**Table of ionisation energy and electron affinity for films that contain aluminium**

Listed in this table are 9 films that contain aluminium, together with their ionisation energy and electron affinity. All values were calculated with optB88-vdW using SIESTA. The crystal structures had previously been relaxed with PBEsol, and these calculations were made on the relaxed structures.

```
crystal           crystal structure                    film  ionisation energy (eV)  electron affinity (eV)
AlGaO3(10-11)                   R-3                   4.0 Å                    6.49                     3.9
Al2GaAs3(11-20)                P3m1                   8.0 Å                    5.35                     4.2
AlIn2As3(100)                 I-4m2                   4.2 Å                    5.21                     3.6
AlBN2(010)                       Cm                   5.3 Å                    5.21                     3.2
ScAl3N4(010)                     Cm                   4.8 Å                    4.88                     2.9
AlIn2Sb2N(11-20)               P3m1                   6.2 Å                    4.74                     4.6
AlBiO3(11-20)                   R3c                   5.4 Å                    4.43                     2.2
ScAl2B3N6(11-20)                  –  9 Å, Sc at the surface                    3.44                     1.0
ScAl3O6(0001)                     –  9 Å, Sc at the surface                    3.06                     0.7
```

A tendency is apparent: the electron affinity is mostly larger in those crystals where the ionisation energy is higher. The tendency does not hold for AlIn2As3(100) and AlIn2Sb2N(11-20). With an ionisation energy of 5.21 eV, AlIn2As3(100) lies above AlIn2Sb2N(11-20) at 4.74 eV, yet the electron affinity of AlIn2As3(100) is smaller, with 3.6 eV against 4.6 eV. The ionisation energy ranges from 3.06 eV for ScAl3O6(0001) to 6.49 eV for AlGaO3(10-11). The 3 crystals that contain scandium have a mean ionisation energy of 3.79 eV, while the remaining crystals have a mean of 5.24 eV.